## Table of ionisation energy and mean nearest-neighbour distance for films that contain oxygen

Listed are 11 films that contain oxygen with their ionisation energy and mean nearest-neighbour distance, all computed at the r2SCAN level in VASP 6.6.1.

```json
[
  {"crystal": "SiGeO4(010)", "crystal structure": "Pc", "film": "14.2 Å", "ionisation energy (eV)": 8.3, "mean nearest-neighbour distance (Å)": 1.64},
  {"crystal": "V2O5(010)", "crystal structure": "Pmmn", "film": "11.7 Å", "ionisation energy (eV)": 6.9, "mean nearest-neighbour distance (Å)": 1.70},
  {"crystal": "GeO2(100)", "crystal structure": "Pbcn", "film": "4.3 Å", "ionisation energy (eV)": 8.5, "mean nearest-neighbour distance (Å)": 1.76},
  {"crystal": "TiSiO4(010)", "crystal structure": "Cmmm", "film": "12.6 Å", "ionisation energy (eV)": 8.0, "mean nearest-neighbour distance (Å)": 1.80},
  {"crystal": "HfMoO5(010)", "crystal structure": "Cm", "film": "9.6 Å", "ionisation energy (eV)": 7.2, "mean nearest-neighbour distance (Å)": 1.85},
  {"crystal": "BaWO4(110)", "crystal structure": "I4_1/amd", "film": "5.7 Å", "ionisation energy (eV)": 7.3, "mean nearest-neighbour distance (Å)": 1.93},
  {"crystal": "La2ZnNiO6(11-20)", "crystal structure": "R-3", "film": "11.0 Å", "ionisation energy (eV)": 6.4, "mean nearest-neighbour distance (Å)": 1.98},
  {"crystal": "HfO2(100)", "crystal structure": "P4_2/nmc", "film": "8.8 Å", "ionisation energy (eV)": 5.3, "mean nearest-neighbour distance (Å)": 2.04},
  {"crystal": "LuYO3(11-20)", "crystal structure": "P3m1", "film": "7.3 Å", "ionisation energy (eV)": 4.6, "mean nearest-neighbour distance (Å)": 2.15},
  {"crystal": "Ca2PbO4(010)", "crystal structure": "Pbam", "film": "14.6 Å", "ionisation energy (eV)": 5.2, "mean nearest-neighbour distance (Å)": 2.21},
  {"crystal": "Cs2O(11-20)", "crystal structure": "R-3m", "film": "4.1 Å", "ionisation energy (eV)": 1.9, "mean nearest-neighbour distance (Å)": 2.65}
]
```

Where the mean nearest-neighbour distance is larger, the ionisation energy is mostly lower. The tendency fails for TiSiO4(010) compared with V2O5(010): mean nearest-neighbour distance 1.80 Å against 1.70 Å, yet ionisation energy 8.0 eV against 6.9 eV, so its ionisation energy is higher despite its larger mean nearest-neighbour distance. The mean nearest-neighbour distance is largest for Cs2O(11-20) and smallest for SiGeO4(010), at 2.65 Å and 1.64 Å.